The table below collects the effective electron mass and elastic constant C13 of 6 crystals of space group R-3c, all of which were calculated at the r2SCAN level with VASP 6.6.1.

```json
[
  {"crystal": "InF3", "electron mass (mₑ)": 0.5, "C13 (GPa)": 27.1},
  {"crystal": "AlF3", "electron mass (mₑ)": 0.5, "C13 (GPa)": 36.8},
  {"crystal": "GaF3", "electron mass (mₑ)": 0.5, "C13 (GPa)": 44.5},
  {"crystal": "SeO3", "electron mass (mₑ)": 0.4, "C13 (GPa)": 98.6},
  {"crystal": "Al2O3", "electron mass (mₑ)": 0.4, "C13 (GPa)": 122.0},
  {"crystal": "Ga2O3", "electron mass (mₑ)": 0.2, "C13 (GPa)": 135.2}
]
```

The highest elastic constant C13 in the set belongs to Ga2O3 (135.2 GPa), and the lowest to InF3 (27.1 GPa). On the whole, the elastic constant C13 and the effective electron mass move in opposite directions: where the elastic constant C13 is higher, the effective electron mass is usually smaller. The 3 crystals that contain oxygen have a mean elastic constant C13 of 118.6 GPa, compared with 36.1 GPa for the remainder. Replacing one element by the next heavier member of its group, as in AlF3 36.8 GPa, GaF3 44.5 GPa, InF3 27.1 GPa, does not shift the elastic constant C13 consistently in one direction.